Calculated electron affinity, band gap and ionisation energy, single layers

This table holds electron affinity, band gap and ionisation energy of 6 single layers. None of it is measured. I calculated everything with HSE03 in VASP 6.6.1. All structures had been relaxed with r2SCAN+rVV10 first.

| crystal | electron affinity (eV) | band gap (eV) | ionisation energy (eV) |
|---|---|---|---|
| Sb4Te3Se3 | 4.72 | 0.5 | 5.21 |
| ScInTe3 | 4.45 | 1.1 | 5.55 |
| MoTe2 | 3.76 | 1.4 | 5.13 |
| CrCoS2Br2 | 5.16 | 1.6 | 6.74 |
| NiH2O2 | 1.27 | 2.7 | 4.01 |
| PbO | 1.82 | 3.5 | 5.32 |

Where the ionisation energy is higher, the electron affinity is mostly larger as well. Compare ScInTe3 and Sb4Te3Se3. The ionisation energy of ScInTe3 is higher (5.55 eV against 5.21 eV), but its electron affinity, 4.45 eV, is smaller than that of Sb4Te3Se3, 4.72 eV.

Mean electron affinity: 4.31 eV for the 3 crystals that contain tellurium, 2.75 eV for the rest. The electron affinity ranges from 1.27 eV for NiH2O2 to 5.16 eV for CrCoS2Br2.